**Crystals of space group P1: calculated lattice parameter a and shear modulus**

For 9 crystals of space group P1, the lattice parameter a and shear modulus given below were obtained from PBE calculations performed in VASP. The mean atomic mass follows from the formula alone and was not calculated.

| crystal | a (Å) | shear modulus (GPa) | mean atomic mass (u) |
|---|---|---|---|
| Ba2Se3S | 4.951 | 12.5 | 90.6 |
| Ba2SeS3 | 4.856 | 13.2 | 75.0 |
| LiCuAgTeS3I | 5.822 | 9.7 | 66.1 |
| ZrHf3O8 | 5.153 | 95.5 | 62.9 |
| Li2AsPSe4 | 5.580 | 13.8 | 54.5 |
| SiGeSnO6 | 4.997 | 20.1 | 35.0 |
| ScInSiGeO7 | 4.873 | 54.8 | 33.9 |
| TiSi2GeN4O2 | 5.084 | 58.9 | 26.5 |
| Si5C7 | 4.622 | 155.1 | 18.7 |

Crystals with a higher shear modulus tend to have a lower mean atomic mass. Comparing ZrHf3O8 with SiGeSnO6 gives a counterexample. The shear modulus of ZrHf3O8 (95.5 GPa) exceeds that of SiGeSnO6 (20.1 GPa), while the mean atomic mass of ZrHf3O8 (62.9 u) is higher than that of SiGeSnO6 (35.0 u). The shear modulus ranges from 9.7 GPa for LiCuAgTeS3I to 155.1 GPa for Si5C7.